Computed electron affinity, band gap and ionisation energy for sheets that contain oxygen

Below: electron affinity, band gap and ionisation energy for 11 sheets that contain oxygen, as calculated with LDA in Quantum ESPRESSO 7.5. Geometry: relaxed with PBE+D3(BJ) prior to the calculations recorded here.

| crystal | form | electron affinity (eV) | band gap (eV) | ionisation energy (eV) |
|---|---|---|---|---|
| NbI2O | single layer | 4.753 | 0.70 | 5.45 |
| NbIBrO | single layer | 4.795 | 0.72 | 5.51 |
| WMoO4 | 2 layers | 5.773 | 0.94 | 6.72 |
| PtO2 | 5 layers | 5.976 | 1.27 | 7.25 |
| CdPb3O4 | 2 layers | 2.990 | 1.33 | 4.32 |
| Ge2CO2 | single layer | 6.341 | 1.56 | 7.90 |
| LiIO4 | 5 layers | 7.204 | 1.66 | 8.86 |
| PbO | 4 layers | 2.950 | 2.05 | 5.00 |
| CaCdH4O4 | 3 layers | 2.230 | 2.56 | 4.79 |
| Mg4H2O5 | single layer | 1.180 | 2.68 | 3.86 |
| AlClO | 2 layers | 2.450 | 5.57 | 8.02 |

The table showed a tendency for the ionisation energy to be higher in crystals whose electron affinity was larger. Against this tendency, the ionisation energy of NbIBrO (5.51 eV) was lower than that of AlClO (8.02 eV), even though NbIBrO had the larger electron affinity (4.795 eV against 2.450 eV). Of the crystals in the table, LiIO4 had the highest ionisation energy (8.86 eV) and Mg4H2O5 the lowest ionisation energy (3.86 eV).